## Table of calculated mean nearest-neighbour distance and surface energy for films that contain ruthenium

Calculations with PET-OMat-S in UPET 0.3.1 were carried out for 7 films that contain ruthenium. The table gives the resulting mean nearest-neighbour distance and surface energy.

| crystal | crystal structure | film | mean nearest-neighbour distance (Å) | surface energy (J/m²) |
|---|---|---|---|---|
| Al4CuRu(100) | P4/nmm | 8.3 Å | 2.47 | 1.22 |
| NiRuSiGe(001) | P2_1 | 9.4 Å | 2.36 | 1.50 |
| AlGaIrRu(110) | P4mm | 8.5 Å | 2.57 | 1.82 |
| Al2CoRu(110) | Heusler | 4.2 Å | 2.53 | 2.16 |
| Ni2PtRu3(100) | Pmma | 5.6 Å | 2.54 | 2.40 |
| TiRu(110) | CsCl type | 10.9 Å | 2.62 | 2.52 |
| RuMo(11-20) | WC type | 8.3 Å | 2.61 | 2.56 |

At the two ends of the range in surface energy are Al4CuRu(100), with 1.22 J/m², and RuMo(11-20), with 2.56 J/m². A higher surface energy mostly goes together with a larger mean nearest-neighbour distance in this table. The tendency does not hold for NiRuSiGe(001) and Al4CuRu(100): with 1.50 J/m² the surface energy of NiRuSiGe(001) is higher than the 1.22 J/m² of Al4CuRu(100), while the mean nearest-neighbour distance of NiRuSiGe(001), 2.36 Å, is smaller than that of Al4CuRu(100), 2.47 Å. Among the crystals in the table, 3 contain aluminium. Their mean surface energy is 1.73 J/m², while that of the rest is 2.25 J/m².